**Point defects in crystals that contain gallium: substitution energy, change in volume per atom, distance to the site's neighbours and maximum gap near the Fermi level**

The table that follows gathers 13 point defects in crystals that contain gallium together with their substitution energy, change in volume per atom, distance to the site's neighbours and maximum gap near the Fermi level. The values are not measured but calculated, with r2SCAN as implemented in the unnamed plane-wave code.

```json
[
  {"crystal": "GaCd2CuS4", "crystal structure": "I-42m", "defect": "Mg-doped, cell of 40 atoms", "substitution energy (eV)": -1.0, "change in volume (%)": 2.28, "mean distance to neighbours (Å)": 2.4706, "max. gap near the Fermi level (eV)": 0.89},
  {"crystal": "Al3Ga4Sb7", "crystal structure": "Cm", "defect": "As-doped, cell of 42 atoms", "substitution energy (eV)": -0.6, "change in volume (%)": -1.20, "mean distance to neighbours (Å)": 2.5068, "max. gap near the Fermi level (eV)": 1.00},
  {"crystal": "Zn3Ga2Se6", "crystal structure": "R3", "defect": "S-doped, cell of 33 atoms", "substitution energy (eV)": -0.3, "change in volume (%)": -1.00, "mean distance to neighbours (Å)": 2.3736, "max. gap near the Fermi level (eV)": 1.75},
  {"crystal": "GaCuTe2", "crystal structure": "I-42d", "defect": "Zn-doped, cell of 32 atoms", "substitution energy (eV)": 0.0, "change in volume (%)": -0.41, "mean distance to neighbours (Å)": 2.6338, "max. gap near the Fermi level (eV)": 0.78},
  {"crystal": "Ga4SnSb2Te", "crystal structure": "I-42m", "defect": "As-doped, cell of 32 atoms", "substitution energy (eV)": 0.3, "change in volume (%)": -1.99, "mean distance to neighbours (Å)": 2.5041, "max. gap near the Fermi level (eV)": 0.40},
  {"crystal": "GaInN2", "crystal structure": "Cm", "defect": "P-doped, cell of 36 atoms", "substitution energy (eV)": 1.5, "change in volume (%)": 3.35, "mean distance to neighbours (Å)": 2.3210, "max. gap near the Fermi level (eV)": 0.49},
  {"crystal": "GaAlP2", "crystal structure": "R3m", "defect": "Ge-doped, cell of 28 atoms", "substitution energy (eV)": 1.5, "change in volume (%)": -0.58, "mean distance to neighbours (Å)": 2.4113, "max. gap near the Fermi level (eV)": 0.88},
  {"crystal": "GaP", "crystal structure": "zinc blende", "defect": "Te-doped, cell of 54 atoms", "substitution energy (eV)": 1.8, "change in volume (%)": 1.22, "mean distance to neighbours (Å)": 2.6420, "max. gap near the Fermi level (eV)": 1.83},
  {"crystal": "AlGa7N8", "crystal structure": "Cm", "defect": "P-doped, cell of 48 atoms", "substitution energy (eV)": 2.4, "change in volume (%)": 2.68, "mean distance to neighbours (Å)": 2.2098, "max. gap near the Fermi level (eV)": 2.38},
  {"crystal": "Ga5InN6", "crystal structure": "P3m1", "defect": "As-doped, cell of 36 atoms", "substitution energy (eV)": 2.5, "change in volume (%)": 4.28, "mean distance to neighbours (Å)": 2.2964, "max. gap near the Fermi level (eV)": 1.10},
  {"crystal": "InGaZnO4", "crystal structure": "R3m", "defect": "Ir-doped, cell of 49 atoms", "substitution energy (eV)": 3.2, "change in volume (%)": -0.82, "mean distance to neighbours (Å)": 2.0840, "max. gap near the Fermi level (eV)": 1.30},
  {"crystal": "Sc3Ga2InN6", "crystal structure": "Cm", "defect": "C-doped, cell of 24 atoms", "substitution energy (eV)": 4.0, "change in volume (%)": 1.07, "mean distance to neighbours (Å)": 2.2393, "max. gap near the Fermi level (eV)": 1.39},
  {"crystal": "Lu3GaO6", "crystal structure": "R-3", "defect": "Pb-doped, cell of 40 atoms", "substitution energy (eV)": 4.8, "change in volume (%)": 3.89, "mean distance to neighbours (Å)": 2.2702, "max. gap near the Fermi level (eV)": 1.93}
]
```

There is a tendency, though not a strict one, for the distance to the site's neighbours to decrease as the substitution energy increases. I note an exception in Te-doped GaP and S-doped Zn3Ga2Se6. Although Te-doped GaP has a higher substitution energy (1.8 eV) than S-doped Zn3Ga2Se6 (−0.3 eV), its distance to the site's neighbours of 2.6420 Å is larger than the 2.3736 Å found for S-doped Zn3Ga2Se6. I find another exception in Zn-doped GaCuTe2 and Mg-doped GaCd2CuS4. With a substitution energy of 0.0 eV, Zn-doped GaCuTe2 exceeds Mg-doped GaCd2CuS4 (−1.0 eV), but the distance to the site's neighbours of Zn-doped GaCuTe2, 2.6338 Å, is larger than the 2.4706 Å found for Mg-doped GaCd2CuS4.

All defect energies refer to neutral defects, with atoms exchanged with the pure elements.